Density of states at the Fermi level and volume per atom for crystals of space group P-6m2

We start from a table of 11 crystals of space group P-6m2. For each one it gives the density of states at the Fermi level and volume per atom, as calculated with PBE+D3(BJ) in VASP.

```
crystal    DOS at the Fermi level (states/eV per atom)  volume per atom (Å³)
TaTeS                                            1.399                21.499
NbTeS                                            1.385                21.440
WSnSe2S2                                         0.286                20.744
WAsI                                             0.811                20.654
PtTeS                                            0.588                20.578
ReTeS                                            0.787                20.189
TaMoSe2S2                                        0.459                19.223
NbWSe2S2                                         0.507                19.194
NbMoSe2S2                                        0.496                19.145
TiMoS4                                           0.229                17.730
HgSiN2                                           0.463                14.597
```

- As a rule, the volume per atom and the density of states at the Fermi level rise together here, although the rule need not hold for every pair.
- Not every pair follows this. Although WSnSe2S2 has a larger volume per atom than NbWSe2S2 (20.744 Å³ against 19.194 Å³), its density of states at the Fermi level is lower (0.286 states/eV per atom against 0.507 states/eV per atom).
- Looking down the density of states at the Fermi level column, the largest value belongs to TaTeS (1.399 states/eV per atom) and the smallest to TiMoS4 (0.229 states/eV per atom).